Here we look at 10 point defects in crystals that contain carbon. Their distance to the site's neighbours and density of states near the Fermi level, given in the table, come from calculations with LDA carried out in the unnamed code.

<table>
<tr><th>crystal</th><th>crystal structure</th><th>defect</th><th>mean distance to neighbours (Å)</th><th>DOS within 0.4 eV of the Fermi level (states/eV per atom)</th></tr>
<tr><td>Si4Ge2C</td><td>Cm</td><td>Co-doped, cell of 28 atoms</td><td>1.84</td><td>0.156</td></tr>
<tr><td>NbSiC2</td><td>P6_3mc</td><td>N-doped, cell of 32 atoms</td><td>1.97</td><td>0.387</td></tr>
<tr><td>VC</td><td>rock salt</td><td>6.25% Ti</td><td>2.07</td><td>0.513</td></tr>
<tr><td>Mo2C</td><td>Pbcn</td><td>6.25% W</td><td>2.09</td><td>0.543</td></tr>
<tr><td>HfTa2C3</td><td>Immm</td><td>B-doped, −1.5% biaxial strain in the (001) plane, cell of 30 atoms</td><td>2.24</td><td>0.267</td></tr>
<tr><td>YTaC2</td><td>R-3m</td><td>Zr-doped, cell of 28 atoms</td><td>2.29</td><td>0.203</td></tr>
<tr><td>TiTa3C3</td><td>R3m</td><td>8.33% P</td><td>2.31</td><td>0.427</td></tr>
<tr><td>ZrHfC</td><td>Pmn2_1</td><td>Na-doped, cell of 24 atoms</td><td>2.39</td><td>0.676</td></tr>
<tr><td>Hf4CN2</td><td>I4/mmm</td><td>S-doped, cell of 35 atoms</td><td>2.42</td><td>0.416</td></tr>
<tr><td>Si2Ge3C</td><td>Imm2</td><td>16.7% Bi</td><td>2.48</td><td>0.165</td></tr>
</table>

The distance to the site's neighbours does not follow the density of states near the Fermi level in any obvious way here. The distance to the site's neighbours is largest for Si2Ge3C with 16.7% Bi, at 2.48 Å, and smallest for Co-doped Si4Ge2C, at 1.84 Å. Taking the 3 crystals that contain hafnium as one group, we find a mean distance to the site's neighbours of 2.35 Å, and for all other crystals 2.15 Å.